Table of effective hole mass, effective electron mass and band gap for crystals of space group R3m

For 8 crystals of space group R3m, the table gives effective hole mass, effective electron mass and band gap as calculated with LDA in GPAW 26.7.0. The crystal structures come from an earlier relaxation with PBE.

| crystal | hole mass (mₑ) | electron mass (mₑ) | band gap (eV) |
|---|---|---|---|
| CdPbTeS | 0.710 | 0.2 | 0.6 |
| ZnSiN2 | 0.550 | 0.2 | 0.6 |
| ZnPb3Se3S | 0.559 | 0.3 | 0.8 |
| AlBSbAs | 0.200 | 0.3 | 0.7 |
| Cu3TeS3Cl | 0.862 | 0.3 | 0.5 |
| ZnBe3Se3S | 0.389 | 0.4 | 2.5 |
| ZrSiC2 | 0.810 | 0.5 | 0.9 |
| TaCu3SeS3 | 0.760 | 1.1 | 1.7 |

The 3 crystals that contain selenium have a mean effective electron mass of 0.6 mₑ, the others one of 0.3 mₑ. Crystals with a larger band gap mostly have a larger effective electron mass as well. Exceptions exist. For CdPbTeS, the band gap is 0.6 eV and the effective electron mass 0.2 mₑ, for Cu3TeS3Cl they are 0.5 eV and 0.3 mₑ, so the band gap of CdPbTeS is larger while its effective electron mass is smaller. The calculations do not settle whether these crystals can be made, and some of them have never existed outside paper.